### Crystals of four elements: effective hole mass and mean nearest-neighbour distance

For 10 crystals of four elements, the table gives effective hole mass and mean nearest-neighbour distance. The values come from PBEsol calculations that I run in the unnamed plane-wave code.

| crystal | structure | hole mass (mₑ) | mean nearest-neighbour distance (Å) |
|---|---|---|---|
| RbZr2FeO6 | Amm2 | 2.15 | 2.07 |
| Zn3Be2CdTe6 | P1 | 0.24 | 2.51 |
| KTlPb2I6 | P4/mmm | 0.15 | 3.34 |
| MgPb2Se2S | Cmc2_1 | 0.20 | 2.64 |
| Li12Au4SO11 | Amm2 | 1.77 | 1.95 |
| RbKAl2H8 | Cmmm | 0.81 | 1.90 |
| ZnCd3SeS3 | Imm2 | 0.29 | 2.42 |
| BaMg2Hg3O6 | C2/m | 2.51 | 2.05 |
| Al6Sb3AsP2 | Pmm2 | 0.24 | 2.51 |
| SrCaTi2O6 | Amm2 | 1.23 | 2.00 |

The effective hole mass ranges from 0.15 mₑ for KTlPb2I6 up to 2.51 mₑ for BaMg2Hg3O6. I see a tendency for the effective hole mass to be smaller in crystals whose mean nearest-neighbour distance is larger. RbZr2FeO6 and RbKAl2H8 go against this: RbZr2FeO6 has the larger mean nearest-neighbour distance (2.07 Å against 1.90 Å), yet its effective hole mass is larger, 2.15 mₑ against 0.81 mₑ.